For 9 crystals of three elements, the band gaps were calculated with PBE+D3, using VASP 6.6.1. The table collects the results. The crystal structures had been relaxed with r2SCAN+D3(BJ) before these calculations. The mean atomic mass in the table follows from the formula alone and needs no calculation. As a rule, PBE+D3 gives band gaps below the measured ones.

```
crystal   structure  mean atomic mass (u)  band gap (eV)
BiIO         P4/nmm                   117           1.57
Ga2TeSe        P3m1                    87           0.43
Sn3Se4S2         R3                    82           0.85
GaTeCl         Pnnm                    78           2.23
InAuF4         Cmmm                    65           0.00
GaInS2        P-3m1                    62           1.09
Ga4SeS3          Cm                    57           1.39
AlAuF4         Cmmm                    50           0.58
B4PN3          R-3m                    15           2.47
```

The largest band gap belongs to B4PN3 (2.47 eV), the smallest band gap to InAuF4 (0.00 eV). In this table, the band gap and the mean atomic mass show no clear relation.